Results for crystals that contain rhodium: bulk modulus and maximum zone-centre phonon frequency without LO shift

This section turns to 9 crystals that contain rhodium, whose bulk modulus and maximum zone-centre phonon frequency without LO shift were computed with r2SCAN as implemented in the unnamed code and are listed in the table that follows.

| crystal | structure | bulk modulus (GPa) | max. phonon at Γ, no LO shift (cm⁻¹) |
|---|---|---|---|
| PtRhIr2 | P4mm | 320.6 | 216.26 |
| Al2RhRu | P4/mmm | 217.8 | 353.21 |
| VRh3 | Cu3Au type | 279.7 | 231.74 |
| AgRhRu2 | P3m1 | 224.6 | 260.50 |
| TiMnRhGe | F-43m | 222.6 | 265.91 |
| TaRhRu2 | P4/mmm | 295.1 | 215.89 |
| Cu2PtRh | P4mm | 210.8 | 244.37 |
| Al5RhW2 | P4/mmm | 177.0 | 380.03 |
| MnGaNiRh | Pmmm | 177.2 | 275.92 |

Of all the crystals listed, Al5RhW2 shows the highest maximum zone-centre phonon frequency without LO shift (380.03 cm⁻¹), while the lowest maximum zone-centre phonon frequency without LO shift belongs to TaRhRu2 (215.89 cm⁻¹). Looking across the table, the maximum zone-centre phonon frequency without LO shift is mostly lower where the bulk modulus is higher, even if this does not hold for every pair of crystals. The comparison between TiMnRhGe and Cu2PtRh does not fit this picture. The bulk modulus of TiMnRhGe is 222.6 GPa, higher than the 210.8 GPa of Cu2PtRh, but the maximum zone-centre phonon frequency without LO shift of TiMnRhGe is higher, at 265.91 cm⁻¹ compared with 244.37 cm⁻¹.